## Calculated surface energy, density of states near the Fermi level and work function for films that contain silicon

The following table covers 16 films that contain silicon. It shows their calculated surface energy, density of states near the Fermi level and work function, obtained with PBE in VASP.

```
crystal            crystal structure    film  surface energy (J/m²)  DOS within 0.2 eV of the Fermi level (states/eV per atom)  work function (eV)
ZrSi(100)                       Pnma   3.5 Å                    2.3                                                      0.882               3.036
LaNiSi(100)                   I4_1md  10.5 Å                    1.3                                                      0.778               3.390
ZrSi2(110)                      Fddd   6.6 Å                    2.0                                                      0.596               3.883
HfTiSi4(110)                    F222   6.4 Å                    2.1                                                      0.470               4.030
HfPtSi2(100)                  Pmn2_1   8.2 Å                    1.1                                                      0.385               4.238
Li2ZnSi3(11-20)                 P3m1   6.1 Å                    0.8                                                      0.366               4.382
W2MoSi6(100)                    C2/m   3.9 Å                    2.4                                                      1.116               4.497
NiPdSiGe(100)                 Pmn2_1   6.7 Å                    1.3                                                      0.392               4.506
Si4Ge2SnC3(11-20)                R3m   7.0 Å                    0.8                                                      0.205               4.538
PdSi(001)                       Pnma  15.4 Å                    1.5                                                      0.384               4.636
Ni2SiGe(100)                  Pmn2_1   8.5 Å                    1.6                                                      0.486               4.642
TiVCo2Si2(100)                Pmn2_1   5.4 Å                    2.7                                                      1.135               4.681
PdPtSi4(11-20)                  R-3m   6.5 Å                    0.8                                                      0.547               4.697
Ni2PtSi6(11-20)                P-3m1   7.9 Å                    1.0                                                      0.263               4.697
WSiGe(001)                      C2/m   6.1 Å                    1.4                                                      0.656               4.773
Pt2Si(100)                    I4/mmm   7.9 Å                    1.5                                                      0.550               5.176
```

Sorting the rows by density of states near the Fermi level reveals a pattern. Crystals whose density of states near the Fermi level is higher tend to have a surface energy that is higher, though not in every case. The tendency does not hold everywhere. Take LaNiSi(100) and HfTiSi4(110). The density of states near the Fermi level of LaNiSi(100) is 0.778 states/eV per atom and that of HfTiSi4(110) is 0.470 states/eV per atom, so LaNiSi(100) has the higher density of states near the Fermi level. Even so, the surface energy of LaNiSi(100) is lower than that of HfTiSi4(110), 1.3 J/m² compared with 2.1 J/m². For the density of states near the Fermi level, the two ends of the range are TiVCo2Si2(100) and Si4Ge2SnC3(11-20). TiVCo2Si2(100) sits at the top with 1.135 states/eV per atom, and Si4Ge2SnC3(11-20) sits at the bottom with 0.205 states/eV per atom.